**Computed surface energy and mean nearest-neighbour distance, films that contain iron**

Calculations with CHGNet 0.3.0 in the chgnet package gave the surface energy and mean nearest-neighbour distance shown below for 12 films that contain iron.

```
crystal,crystal structure,film,surface energy (J/m²),mean nearest-neighbour distance (Å)
FeCo3(11-20),P-6m2,4.9 Å,1.761,2.38
FeCoPt(11-20),P3m1,4.0 Å,1.415,2.44
HfFeGe(10-10),P-62m,11.2 Å,1.389,2.54
AlFe(110),CsCl type,10.3 Å,1.258,2.48
MnFeCoNi(110),P4mm,6.1 Å,1.244,2.40
Fe2MoB4(001),Immm,18.8 Å,1.101,1.94
FeNi(101),P4/mmm,16.5 Å,1.083,2.48
FePd(110),P4/mmm,3.8 Å,0.970,2.53
FePd3(111),Cu3Au type,4.4 Å,0.861,2.55
FeSb(10-10),NiAs type,6.8 Å,0.575,2.54
BaFeCoAs2(100),I-4m2,7.7 Å,0.468,2.53
FeTe(10-10),NiAs type,3.6 Å,0.413,2.63
```

FeCo3(11-20) has the highest surface energy in the table, 1.761 J/m², and FeTe(10-10) the lowest, 0.413 J/m². As a rule, the mean nearest-neighbour distance is smaller for the crystals whose surface energy is higher. One exception is HfFeGe(10-10) against FeNi(101): HfFeGe(10-10) has the higher surface energy (1.389 J/m² against 1.083 J/m²), yet its mean nearest-neighbour distance is larger (2.54 Å against 2.48 Å).